For 16 crystals that contain phosphorus, the table lists effective electron mass, minimum direct gap and effective hole mass. These are calculated values, obtained with PBEsol in GPAW 26.7.0. The crystal structures themselves come from an earlier relaxation with r2SCAN. The mean atomic masses come straight from the chemical formulae rather than from the calculations.

```json
[
  {"crystal": "B2PN (P-4m2)", "electron mass (mₑ)": 0.28, "mean atomic mass (u)": 16.65, "minimum direct gap (eV)": 0.466, "hole mass (mₑ)": 0.272},
  {"crystal": "Si3P4 (P-43m)", "electron mass (mₑ)": 0.38, "mean atomic mass (u)": 29.74, "minimum direct gap (eV)": 0.505, "hole mass (mₑ)": 0.296},
  {"crystal": "NaPSe2 (C2/m)", "electron mass (mₑ)": 0.47, "mean atomic mass (u)": 52.98, "minimum direct gap (eV)": 0.630, "hole mass (mₑ)": 1.471},
  {"crystal": "Al3SbAsP (P3m1)", "electron mass (mₑ)": 0.32, "mean atomic mass (u)": 51.43, "minimum direct gap (eV)": 0.653, "hole mass (mₑ)": 0.245},
  {"crystal": "Ga5As4P (Cm)", "electron mass (mₑ)": 0.04, "mean atomic mass (u)": 67.93, "minimum direct gap (eV)": 0.699, "hole mass (mₑ)": 0.114},
  {"crystal": "AlIn7P8 (P-42m)", "electron mass (mₑ)": 0.07, "mean atomic mass (u)": 67.41, "minimum direct gap (eV)": 0.791, "hole mass (mₑ)": 0.152},
  {"crystal": "MgCdSn2P4 (I-4)", "electron mass (mₑ)": 0.08, "mean atomic mass (u)": 62.25, "minimum direct gap (eV)": 0.815, "hole mass (mₑ)": 0.189},
  {"crystal": "Ga3As2P (Cc)", "electron mass (mₑ)": 0.05, "mean atomic mass (u)": 65.00, "minimum direct gap (eV)": 0.898, "hole mass (mₑ)": 0.123},
  {"crystal": "Sn3P4 (P-43m)", "electron mass (mₑ)": 0.32, "mean atomic mass (u)": 68.58, "minimum direct gap (eV)": 0.937, "hole mass (mₑ)": 0.401},
  {"crystal": "GaInP2 (Pmn2_1)", "electron mass (mₑ)": 0.07, "mean atomic mass (u)": 61.62, "minimum direct gap (eV)": 0.947, "hole mass (mₑ)": 0.168},
  {"crystal": "AlIn3P4 (Pm)", "electron mass (mₑ)": 0.10, "mean atomic mass (u)": 61.92, "minimum direct gap (eV)": 1.060, "hole mass (mₑ)": 0.216},
  {"crystal": "Sc2BeP2S (P-6m2)", "electron mass (mₑ)": 0.61, "mean atomic mass (u)": 32.16, "minimum direct gap (eV)": 1.067, "hole mass (mₑ)": 0.383},
  {"crystal": "Be2SiSnP4 (I-4)", "electron mass (mₑ)": 0.32, "mean atomic mass (u)": 36.09, "minimum direct gap (eV)": 1.228, "hole mass (mₑ)": 0.257},
  {"crystal": "Al4As3P (Amm2)", "electron mass (mₑ)": 0.29, "mean atomic mass (u)": 45.46, "minimum direct gap (eV)": 1.325, "hole mass (mₑ)": 0.254},
  {"crystal": "Lu2BeP2S (P-6m2)", "electron mass (mₑ)": 0.55, "mean atomic mass (u)": 75.49, "minimum direct gap (eV)": 1.331, "hole mass (mₑ)": 0.376},
  {"crystal": "B3SbAsP (P3m1)", "electron mass (mₑ)": 0.31, "mean atomic mass (u)": 43.35, "minimum direct gap (eV)": 1.533, "hole mass (mₑ)": 0.248}
]
```

Of all the crystals here, Sc2BeP2S has the largest effective electron mass (0.61 mₑ) and Ga5As4P the smallest (0.04 mₑ). There is a general tendency for the effective hole mass to be larger where the effective electron mass is larger.

The trend breaks down for Al3SbAsP and B2PN. Although Al3SbAsP has the larger effective electron mass of the two (0.32 mₑ and 0.28 mₑ), its effective hole mass is smaller than that of B2PN (0.245 mₑ and 0.272 mₑ). If you take the 3 crystals that contain beryllium, their mean effective electron mass comes to 0.49 mₑ, against 0.21 mₑ for the remainder.